### Calculated maximum atomic spin moment and gap between filled and empty levels of point defects in crystals that contain chlorine

The 9 point defects in crystals that contain chlorine in the table were treated with PBE0@PBE in GPAW, and their maximum atomic spin moment and gap between filled and empty levels are given as calculated. All structures were first relaxed with PBE and then used for these calculations.

```
crystal   crystal structure                                                                      defect  max. spin moment of an atom (μB)  gap between filled and empty levels (eV)
RbClO3                  R3m                                                Cl vacancy, cell of 34 atoms                             0.265                                     4.122
Na3ICl2               P-3m1  H interstitial, +2.4% biaxial strain in the (0001) plane, cell of 25 atoms                             0.179                                     3.159
Cs2PdCl4             P4/mmm                                                Cl vacancy, cell of 27 atoms                             0.602                                     2.749
K2NaCl3               P-3m1                                                  Pb-doped, cell of 24 atoms                             0.196                                     2.004
PbClF                P4/nmm                           12.5% In, −1.5% biaxial strain in the (001) plane                             0.303                                     1.974
MgCdPCl          I2_12_12_1                                                  Ge-doped, cell of 32 atoms                             0.135                                     1.909
LiPdClO6               P312                                            H interstitial, cell of 28 atoms                             0.119                                     1.903
Ca3PCl3               Pm-3m                                                Cl vacancy, cell of 27 atoms                             0.022                                     1.863
LiYNCl                  R3m                                            H interstitial, cell of 29 atoms                             0.106                                     1.530
```

The gap between filled and empty levels ranges from 1.530 eV for the H interstitial in LiYNCl to 4.122 eV for the Cl vacancy in RbClO3. Ordered by gap between filled and empty levels, the crystals fall roughly into the same order of maximum atomic spin moment. The H interstitial in Na3ICl2 is an exception: its gap between filled and empty levels is larger than that of PbClF with 12.5% In (3.159 eV against 1.974 eV), yet its maximum atomic spin moment is smaller (0.179 μB against 0.303 μB). Another counterexample concerns the Cl vacancy in RbClO3 and the Cl vacancy in Cs2PdCl4. Although the Cl vacancy in RbClO3 has the larger gap between filled and empty levels of the two (4.122 eV versus 2.749 eV), its maximum atomic spin moment is smaller (0.265 μB versus 0.602 μB).